This table holds band gaps for 8 crystals that contain germanium. The values come from PBEsol calculations run in FLEUR MaX-R8.1. Structural relaxation was done beforehand, with PBE. Mean atomic masses are listed for reference. They follow from the formula alone.

\begin{tabular}{lrr}
\hline
crystal & mean atomic mass (u) & band gap (eV) \\
\hline
SiGeO4 (Cmmm) & 27.5 & 2.66 \\
Si2GeC3 (P3m1) & 27.5 & 0.90 \\
GeO2 (P3\_121) & 34.9 & 3.18 \\
Si3Ge (P2\_1/m) & 39.2 & 0.21 \\
ZnGeN2 (R3m) & 41.5 & 0.00 \\
GeC (zinc blende) & 42.3 & 1.54 \\
Nb3Ge (Pm-3n) & 87.8 & 0.00 \\
Sc2GeTe4 (Cmme) & 96.1 & 0.00 \\
\hline
\end{tabular}

There is a tendency for the band gap to be smaller in crystals whose mean atomic mass is higher. Compare GeC with Si3Ge. With 42.3 u, GeC has a higher mean atomic mass than Si3Ge (39.2 u), and still its band gap of 1.54 eV is larger than that of Si3Ge, which is 0.21 eV. Compare ZnGeN2 and GeC. Their mean atomic masses are nearly equal (41.5 u against 42.3 u), yet the band gap of ZnGeN2 is 0.00 eV and that of GeC is 1.54 eV.